Below are 14 crystals of space group R-3m with their degree of spin polarisation near the Fermi level and Fermi velocity, each calculated in CP2K 2026.2 using PBE.

```
crystal,degree of spin polarisation (%),mean Fermi velocity (×10⁵ m/s)
MnPd,56.0,5.1
FePt,54.6,4.3
FeAg,68.3,4.0
CoPt,65.2,3.9
CoCu,62.5,3.9
FePd,68.9,3.8
FeMo,20.8,3.7
NiPt,68.0,3.4
FeCo,65.8,3.0
NiPd,78.0,2.9
FeNi3,71.1,2.8
KTiS2,73.1,1.9
NaNiO2,100.0,1.4
MgCuO2,100.0,1.3
```

Sorting by Fermi velocity roughly reverses the order by degree of spin polarisation near the Fermi level: the higher the Fermi velocity, the lower the degree of spin polarisation near the Fermi level, on the whole. Compare FeAg with FeMo: the Fermi velocity of FeAg is higher at 4.0 ×10⁵ m/s (against 3.7 ×10⁵ m/s), but its degree of spin polarisation near the Fermi level of 68.3 % is higher than the 20.8 % of FeMo. Another case: FePd shows a higher Fermi velocity than FeCo does (3.8 ×10⁵ m/s and 3.0 ×10⁵ m/s), and still its degree of spin polarisation near the Fermi level, at 68.9 %, is higher than the 65.8 % of FeCo. Of the crystals listed, 6 contain iron. Their mean degree of spin polarisation near the Fermi level is 58.2 %, that of the others 75.3 %.